Density of states near the Fermi level and mean nearest-neighbour distance computed for crystals of space group P2_1/m

The table lists density of states near the Fermi level and mean nearest-neighbour distance for 11 crystals of space group P2_1/m, calculated with PBE in VASP 6.6.1.

```
crystal   DOS within 0.2 eV of the Fermi level (states/eV per atom)  mean nearest-neighbour distance (Å)
Sn3Se2                                                        0.215                                 2.85
PdPtSiGe                                                      0.286                                 2.47
NiPdSn2                                                       0.352                                 2.61
NiPdSiGe                                                      0.362                                 2.39
Al2Ni                                                         0.462                                 2.50
In2NiPd                                                       0.466                                 2.68
ZrHfPtP                                                       0.480                                 2.61
ZrHfPdP                                                       0.689                                 2.59
ZrHfNiP                                                       0.732                                 2.49
TiMo                                                          1.166                                 2.66
TaV                                                           1.559                                 2.67
```

The highest density of states near the Fermi level in the table belongs to TaV (1.559 states/eV per atom), the lowest to Sn3Se2 (0.215 states/eV per atom). From these data, no systematic connection between density of states near the Fermi level and mean nearest-neighbour distance can be stated.